Results for films with (100) faces: band gap and electron affinity

Below are band gap and electron affinity of 13 films with (100) faces. All values come from r2SCAN calculations run in VASP. Before these runs, all structures were relaxed using PBEsol.

| crystal | crystal structure | film | band gap (eV) | electron affinity (eV) |
|---|---|---|---|---|
| SnO2(100) | P4_2/mnm | 11.9 Å | 1.97 | 6.5 |
| GaPO4(100) | I-4 | 7.4 Å | 3.77 | 5.2 |
| Al4InAs2P3(100) | Imm2 | 6.0 Å | 0.49 | 5.0 |
| TeSe5(100) | C2 | 10.5 Å | 0.98 | 5.0 |
| GeO2(100) | P4_12_12 | 9.9 Å | 3.86 | 4.8 |
| IrSbTe(100) | Pca2_1 | 16.0 Å | 0.39 | 4.6 |
| YAgTe2(100) | P-42_1m | 13.8 Å | 1.13 | 4.5 |
| CdPb3Te4(100) | C2/m | 7.3 Å | 0.56 | 3.7 |
| Cd5SeS4(100) | Imm2 | 4.2 Å | 2.45 | 3.7 |
| AlPS4(100) | I-4 | 5.5 Å | 3.27 | 3.1 |
| NaAlSi(100) | P4/nmm | 4.1 Å | 0.60 | 2.7 |
| Sc3AlN4(100) | I4/mmm | 4.4 Å | 1.32 | 2.2 |
| CsHF2(100) | I4/mcm | 9.2 Å | 7.23 | 0.6 |

This table shows no consistent relation between the band gap and the electron affinity. Of all entries, SnO2(100) has the largest electron affinity at 6.5 eV, while CsHF2(100) has the smallest at 0.6 eV. Mean electron affinity: 5.5 eV for the 3 crystals that contain oxygen, 3.5 eV for the rest.